I ran r2SCAN calculations in the unnamed plane-wave code for 15 point defects in crystals that contain tin, and the table gives the resulting change in volume per atom and distance to the site's neighbours.

\begin{tabular}{lrrrr}
\hline
crystal & crystal structure & defect & change in volume (\%) & mean distance to neighbours (Å) \\
\hline
Sn & diamond & Co-doped, cell of 32 atoms & -2.203 & 2.5428 \\
CdAg2SnSeS3 & Cm & Co-doped, cell of 32 atoms & -1.659 & 2.3359 \\
Cu2ZnSnSe4 & I-42m & Li-doped, cell of 32 atoms & -1.653 & 2.4704 \\
Si7Sn & R3 & 25\% Al & -1.083 & 2.4858 \\
ZnSnSb2 & I-42d & S-doped, cell of 32 atoms & -1.025 & 2.5836 \\
Si3Ge6SnPb2 & P31m & In-doped, cell of 36 atoms & -0.789 & 2.5857 \\
Ca3SnO & Pm-3m & Sb-doped, cell of 40 atoms & -0.323 & 3.4306 \\
MnSnO3 & R-3 & Nb-doped, cell of 40 atoms & -0.062 & 2.0620 \\
Si3Sn & P-4m2 & 10\% In & -0.027 & 2.5584 \\
SnC & P6\_3mc & N-doped, cell of 48 atoms & 0.271 & 2.2071 \\
Ti2SnC & P6\_3/mmc & 25\% B, +1.6\% biaxial strain in the (0001) plane & 0.684 & 2.1860 \\
Si3GeSn2C4 & P3m1 & B-doped, cell of 40 atoms & 0.725 & 2.1037 \\
SnSe & rock salt & 25\% Bi & 1.926 & 3.0285 \\
Cu2HgSnTe4 & I-42m & Bi-doped, cell of 32 atoms & 2.295 & 3.0421 \\
Si7SnC8 & R3m & 12.5\% B & 2.672 & 2.0175 \\
\hline
\end{tabular}

Across these crystals, knowing the change in volume per atom told little about the distance to the site's neighbours. The 4 crystals that contain carbon had a mean change in volume per atom of 1.088 %, against −0.418 % for the rest.